Calculations with rigid-ion Morse, carried out in LAMMPS 22 Jul 2025, yielded the Poisson's ratio and elastic constant C12 of the 18 crystals of four elements shown in the table.

| crystal | structure | Poisson's ratio | C12 (GPa) |
|---|---|---|---|
| CaCr4CoO8 | F-43m | 0.38 | 151.7 |
| CaTiAl2O6 | P4/mmm | 0.36 | 204.2 |
| Mg3ZnSn2O8 | R-3m | 0.35 | 113.6 |
| ScZnAlO4 | R3m | 0.34 | 162.0 |
| SiGeSn2O8 | I-4m2 | 0.34 | 175.5 |
| Zr2TiSiO8 | I-4m2 | 0.34 | 152.3 |
| MgAl4CoO8 | F-43m | 0.33 | 179.4 |
| Mg2Sc3AlO8 | R-3m | 0.31 | 124.8 |
| BaTiFe2O6 | R3 | 0.31 | 113.5 |
| TiCo2SnO6 | R3 | 0.30 | 116.7 |
| Mg4SiGeO8 | P3m1 | 0.30 | 80.9 |
| MgTi2CoO6 | R3 | 0.30 | 125.8 |
| Mg3ZnGe2O8 | R-3m | 0.29 | 117.9 |
| TiMn2SnO6 | R3 | 0.27 | 112.7 |
| BaSrZr2O6 | P4/mmm | 0.26 | 78.6 |
| Nd2TiZnO6 | P4/mmm | 0.26 | 92.2 |
| Ba2GeSnO6 | P4/mmm | 0.26 | 116.8 |
| Ba7CaSn8O24 | Pm-3m | 0.25 | 97.0 |

The highest Poisson's ratio in the table is found for CaCr4CoO8 (0.38), the lowest for Ba7CaSn8O24 (0.25). Crystals with a higher Poisson's ratio tend to have a higher elastic constant C12 as well.

The tendency is not followed by Mg3ZnSn2O8 and MgTi2CoO6. Although the Poisson's ratio of Mg3ZnSn2O8 is higher (0.35 against 0.30), its elastic constant C12 is lower than that of MgTi2CoO6 (113.6 GPa against 125.8 GPa). A mean Poisson's ratio of 0.27 is found for the 4 crystals that contain barium. The others average 0.32.

Whether each of these crystals can actually be made is not established by such calculations. Some of them are known only on paper.